Calculated minimum direct gaps for crystals of three elements

What follows is a table of minimum direct gaps for 17 crystals of three elements, computed with PBE+D3(BJ) in VASP. The crystal structures had been relaxed with r2SCAN before these calculations. Keep in mind that the mean atomic mass is simply worked out from the formula.

```
crystal            minimum direct gap (eV)  mean atomic mass (u)
H4BrN (P-43m)                          4.3                  16.3
ZnSiN2 (Pna2_1)                        3.7                  30.4
Te6Br2O11 (Cmcm)                       2.6                  58.0
Zn2SiO4 (Pbam)                         2.4                  31.8
Sr2SeS (P4/mmm)                        2.3                  71.6
CuPN2 (I-42d)                          2.1                  30.6
Al4GaP5 (Imm2)                         1.6                  33.3
CsTlCl3 (Fm-3m)                        1.6                  88.7
Al5AsP4 (Imm2)                         1.4                  33.4
ZnGeP2 (I-42d)                         1.4                  50.0
K5NaSe3 (P-62m)                        1.2                  50.6
Ga2HgSe4 (I-4)                         1.0                  93.7
In4Te5O (Cm)                           0.7                 111.3
Al4GaSb5 (R3m)                         0.6                  78.6
In4Te5S (Cm)                           0.6                 112.9
Mg4Se3S5 (P1)                          0.4                  41.2
Cd3TeSe2 (P6_3mc)                      0.2                 103.8
```

The largest minimum direct gap in the table belongs to H4BrN at 4.3 eV, and the smallest to Cd3TeSe2 at 0.2 eV. Mostly, the crystals with a higher mean atomic mass show a smaller minimum direct gap. Not every crystal follows the trend. For CsTlCl3 the mean atomic mass is 88.7 u, higher than the 41.2 u of Mg4Se3S5, and still its minimum direct gap (1.6 eV) is larger than that of Mg4Se3S5 (0.4 eV). Te6Br2O11 and Al4GaP5 break the pattern as well. The mean atomic mass of Te6Br2O11 is higher, at 58.0 u compared with 33.3 u, but its minimum direct gap (2.6 eV) is larger than that of Al4GaP5 (1.6 eV).